This data set lists the density of states near the Fermi level, work function and net spin moment per atom of 10 films that contain nickel, all calculated with PBE in VASP. The geometries come from an earlier relaxation with PBEsol and were kept as they were for the present calculations.

```
crystal            crystal structure                     film  DOS within 0.2 eV of the Fermi level (states/eV per atom)  work function (eV)  net moment per atom (μB)
MnNi2Sb(110)                 Heusler                    8.4 Å                                                       0.63                4.37                      1.02
MnNiSb2(11-20)                     –   8 Å, Ni at the surface                                                       0.77                4.73                      0.57
FeNi3(111)                Cu3Au type                    8.1 Å                                                       0.83                5.05                      1.20
Fe3Co4Ni6Pt2(100)                  –  11 Å, Pt at the surface                                                       1.16                5.23                      1.28
NiAu2(110)                         –   9 Å, Ni at the surface                                                       1.20                4.66                      0.20
CoNi2CuRu(001)                     –  12 Å, Ru at the surface                                                       1.28                4.95                      0.55
CoNi2CuIr(001)                     –  12 Å, Ir at the surface                                                       1.30                5.37                      0.52
CoNi2CuPt(001)                     –  12 Å, Pt at the surface                                                       1.34                5.38                      0.58
Fe3Co5Ni5Ru2(010)                  –   9 Å, Ru at the surface                                                       1.35                4.92                      1.33
CoNiPt2(110)                    Pmmm                    4.3 Å                                                       1.53                5.27                      0.87
```

No clear trend connects the net spin moment per atom with the density of states near the Fermi level here. With net spin moments per atom of 0.57 μB and 0.58 μB, MnNiSb2(11-20) and CoNi2CuPt(001) are almost alike in this respect, yet their densities of states near the Fermi level differ clearly, at 0.77 states/eV per atom and 1.34 states/eV per atom.